The 7 films with (10-11) faces in the table come with their band gap and ionisation energy. These are r2SCAN results from the unnamed code.

| crystal | crystal structure | film | band gap (eV) | ionisation energy (eV) |
|---|---|---|---|---|
| MgZn2N2(10-11) | P-3m1 | 7.7 Å | 0.734 | 4.050 |
| Ca2SF2(10-11) | P-3m1 | 9.0 Å | 1.478 | 2.371 |
| KSbO3(10-11) | R-3 | 13.6 Å | 3.222 | 5.032 |
| SrTa2O6(10-11) | P-31m | 10.4 Å | 4.850 | 7.429 |
| TiZnO3(10-11) | R-3 | 16.7 Å | 3.229 | 6.948 |
| Si(10-11) | P6_3/mmc | 10.3 Å, H-capped | 1.049 | 4.752 |
| SrMg2As2(10-11) | P-3m1 | 13.5 Å | 1.839 | 3.950 |

The ionisation energy tends to follow the band gap. Higher values of one mostly come with higher values of the other. The tendency does not hold for Ca2SF2(10-11) compared with MgZn2N2(10-11). Ca2SF2(10-11) has the larger band gap, 1.478 eV against 0.734 eV. Its ionisation energy of 2.371 eV is still lower than the 4.050 eV of MgZn2N2(10-11).